This entry collects 6 point defects in crystals that contain vanadium. For each one I list the maximum atomic spin moment and maximum shift of a host atom, calculated in GPAW 26.7.0 at the PBE+D3(BJ) level.

| crystal | crystal structure | defect | max. spin moment of an atom (μB) | max. shift of a host atom (Å) |
|---|---|---|---|---|
| VMoSe3S | P3m1 | V-on-Mo antisite, cell of 24 atoms | 0.752 | 0.05 |
| VWS4 | P-6m2 | S vacancy (next to 3 W), cell of 23 atoms | 0.706 | 0.05 |
| VMoS4 | P-6m2 | Mo vacancy, cell of 23 atoms | 0.667 | 0.04 |
| VMoSe2S2 | P3m1 | H interstitial, cell of 25 atoms | 0.657 | 0.05 |
| TaVSe4 | P-6m2 | V-on-Ta antisite, −0.8% biaxial strain in the (0001) plane, cell of 24 atoms | 0.921 | 0.06 |
| VMoSeS3 | P3m1 | V vacancy, cell of 23 atoms | 0.000 | 0.11 |

The maximum atomic spin moment of the V-on-Ta antisite in TaVSe4, 0.921 μB, is the largest maximum atomic spin moment here, while that of the V vacancy in VMoSeS3, 0.000 μB, is the smallest maximum atomic spin moment. In these crystals the maximum shift of a host atom and the maximum atomic spin moment look unrelated.